Collected below are 14 crystals with the half-Heusler structure and their minimum direct gap, elastic constant C44 and Grüneisen parameter, each value the result of a PBEsol calculation in VASP 6.6.1.

```
crystal  minimum direct gap (eV)  C44 (GPa)  Grüneisen parameter at 300 K
YPtSb                      0.352      53.94                           1.8
ScPtSb                     0.890      67.49                           1.7
LuPdSb                     0.714      55.60                           1.7
YNiSb                      1.266      52.20                           1.7
TiIrSb                     1.739      73.19                           1.7
HfPdSn                     1.276      73.42                           1.6
ScAuGe                     0.855      60.93                           1.6
NbRuSb                     1.403      70.27                           1.6
ZrCoAs                     1.953      82.93                           1.6
HfPtGe                     1.355      83.55                           1.6
TiPtGe                     1.802      85.14                           1.6
TiNiSn                     1.188      70.68                           1.6
HfPdSi                     1.443      83.57                           1.5
LiZnAs                     0.675      49.22                           1.4
```

As a rule, minimum direct gap and elastic constant C44 rise together in this table. The tendency has exceptions, among them YNiSb and ScAuGe. Although the minimum direct gap of YNiSb is larger, at 1.266 eV against 0.855 eV, its elastic constant C44 is lower: 52.20 GPa against 60.93 GPa. A further case is TiIrSb set beside HfPtGe. Here the larger minimum direct gap belongs to TiIrSb, 1.739 eV against 1.355 eV, yet TiIrSb comes out with an elastic constant C44 of 73.19 GPa, which is lower than the 83.55 GPa of HfPtGe. ZrCoAs tops the list for minimum direct gap with 1.953 eV, while YPtSb comes last with 0.352 eV. Take YNiSb and HfPdSn. Their minimum direct gaps almost coincide at 1.266 eV and 1.276 eV, but their elastic constants C44, 52.20 GPa and 73.42 GPa, are clearly apart.